### Crystals of space group P-3m1: bulk modulus, elastic constant C13 and Debye temperature

The table lists bulk modulus, elastic constant C13 and Debye temperature for 17 crystals of space group P-3m1, calculated with PET-MAD-S 1.6 in UPET.

```
crystal    bulk modulus (GPa)  C13 (GPa)  elastic Debye temperature (K)
CaBe2N2                158.17      71.88                           1059
Lu2ScAl9                76.16      34.82                            429
WMo2N3                 308.16     211.01                            600
Cs2TiWCl6               23.15      19.63                            197
CsTlI2                  12.25      10.14                             91
Ti2MoN3                270.46     214.21                            700
CsTlBr2                 15.09      12.60                            102
InCu2Au                103.93      99.46                            197
BaCa2Sb2                30.68      19.58                            215
BaCd2P2                 53.72      31.86                            268
BaCd2As2                48.13      29.11                            232
Lu2ScCd9                61.47      36.93                            193
MgPb2Se3                53.01      39.95                            215
KAgI2                   21.52      15.30                            126
CsTlCl2                 17.30      13.85                            120
Mg6Te5Se                48.43      28.16                            295
Ag2AuSn                 86.68      73.30                            161
```

The Debye temperature is highest for CaBe2N2 (1059 K) and lowest for CsTlI2 (91 K). A higher Debye temperature generally goes with a higher bulk modulus here, though not in every case. Not every pair fits. Although the Debye temperature of BaCd2As2 is higher than that of Ag2AuSn (232 K, 161 K), its bulk modulus, 48.13 GPa, is lower than the 86.68 GPa of Ag2AuSn. Compared with InCu2Au, Mg6Te5Se too combines a higher Debye temperature (295 K against 197 K) with a lower bulk modulus (48.43 GPa against 103.93 GPa). The series CsTlCl2 120 K, CsTlBr2 102 K, CsTlI2 91 K shows the Debye temperature decreasing steadily as the changing element moves down its group. Averaged over the 3 crystals that contain nitrogen, the Debye temperature is 786 K, against 203 K for the rest.